Elastic constant C13 and transverse speed of sound computed for crystals that contain niobium

For 14 crystals that contain niobium, elastic constant C13 and transverse speed of sound were computed at the PET-OMat-S level with UPET, as listed below.

| crystal | structure | C13 (GPa) | transverse speed of sound (km/s) |
|---|---|---|---|
| Ta2NbMo3 | P4/mmm | 155 | 2.19 |
| Ta2NbRu3 | P4/mmm | 188 | 2.35 |
| Nb3V3Ru2 | R3m | 173 | 2.89 |
| TiTaNb2C2 | P3m1 | 105 | 3.02 |
| TaNbO4 | P-42_1m | 208 | 3.12 |
| NbWC | P3m1 | 173 | 3.18 |
| Hf4NbN5 | I4/mmm | 132 | 3.19 |
| TiNb3Co8 | P-4m2 | 140 | 3.51 |
| ZrNbMoC2 | R3m | 130 | 3.72 |
| TiNb4CN4 | R3m | 222 | 3.95 |
| NbVO4 | P-42_1m | 136 | 3.97 |
| Nb6C5N | P-31m | 179 | 4.18 |
| ZrTiNbN3 | P3m1 | 214 | 4.22 |
| TaNb2V3N6 | P-6 | 169 | 4.43 |

In this set, transverse speed of sound shows no clear dependence on elastic constant C13. TiNb4CN4 has the highest elastic constant C13 in the table, 222 GPa, and TiTaNb2C2 the lowest, 105 GPa.

The calculations leave open whether all of these crystals can be made. A few exist only on paper.